For 11 films with (110) faces that contain sulfur, the surface energy and band gap were calculated with PBE using VASP 6.6.1. The results are collected in the following table.

```
crystal         crystal structure    film  surface energy (J/m²)  band gap (eV)
AgPS3(110)                   C2/m  17.0 Å                  0.045           1.45
HfSnS4(110)                I4_1/a   8.8 Å                  0.180           1.00
Cd3Se2S(110)               Cmc2_1  12.7 Å                  0.253           1.34
InAgS2(110)                 I-42d   4.2 Å                  0.277           2.00
Na2S(110)            antifluorite   9.3 Å                  0.384           2.26
ZnS(110)              zinc blende   7.7 Å                  0.404           2.42
ReMoTe2S2(110)               Imm2  10.2 Å                  0.411           0.21
ZrS(110)                   P4/nmm   5.1 Å                  0.488           0.00
SnS2(110)                   I-42d  15.2 Å                  0.490           1.44
NiPt3S4(110)                 Pmmm   6.0 Å                  0.529           0.00
SiS2(110)                   I-42d  11.4 Å                  0.557           2.47
```

For these crystals, knowing the band gap gives little indication of the surface energy.